### Sheets that contain tellurium: mean nearest-neighbour distance and minimum direct gap

The table gives calculated values of the mean nearest-neighbour distance and minimum direct gap for 9 sheets that contain tellurium. The calculations were done in CP2K with PBE.

```
crystal,mean nearest-neighbour distance (Å),minimum direct gap (eV)
WMoTe2Se2,2.6302,0.3
InSbTe3,3.0112,1.0
In4Te2SeS,2.7407,1.0
AsTeCl,2.3984,1.8
Sb2As2Te2SeS3,2.5624,1.0
SnSb2Te4,3.1027,0.8
P2Te2S,2.6705,0.8
GaTeCl,2.3538,2.3
Pt2SnTeSe3S2,2.5103,1.4
```

GaTeCl has the largest minimum direct gap in the table (2.3 eV), while the smallest minimum direct gap belongs to WMoTe2Se2 (0.3 eV). When the crystals are compared, those with a larger minimum direct gap usually show a smaller mean nearest-neighbour distance, though there may be exceptions. InSbTe3 departs from this tendency: its minimum direct gap is larger than that of WMoTe2Se2 (1.0 eV against 0.3 eV), yet its mean nearest-neighbour distance is larger (3.0112 Å against 2.6302 Å).